Using vdW-DF2 in SIESTA, we obtained the band gaps of 19 crystals that contain zirconium. The table shows them. The crystal structures were relaxed with PBEsol beforehand. The mean atomic mass follows directly from the composition. It is not computed.

```
crystal	band gap (eV)	mean atomic mass (u)
ZrHfSi2 (Pmmn)	0.000	81.5
ZrHfN2 (R-3m)	0.000	74.4
ZrHfTi2Si4 (Pm)	0.000	59.7
ZrVN2 (R-3m)	0.000	42.5
ZrTiN2 (R-3m)	0.000	41.8
ZrZnH6 (R-3m)	0.000	20.3
Zr2InCoNi (Cmmm)	0.000	83.0
Zr2TiN2O (I4/mmm)	0.000	45.7
ZrHf2GeO8 (Pmm2)	0.989	54.1
ZrTiPb2O6 (P4/mmm)	1.725	64.9
Ba3ZrTi2O9 (P4mm)	1.845	49.5
ZrHf2SiO8 (Pmm2)	1.939	50.4
ZrSiGe2O8 (C2/m)	2.080	32.7
Zr3Si3N8 (P-6)	2.190	33.6
ZrHfSnPbO6 (F-43m)	2.242	69.2
Sr2ZrTiO6 (I4/m)	2.723	41.0
ZrHf2O6 (P-3m1)	3.575	60.5
ZrHfO4 (P2_1/c)	3.686	55.6
ZrHfO4 (Pmmn)	4.237	55.6
```

Band gap and mean atomic mass vary without a clear pattern across the table. For the 11 crystals that contain oxygen, the band gap averages 2.276 eV. The remaining crystals average 0.274 eV.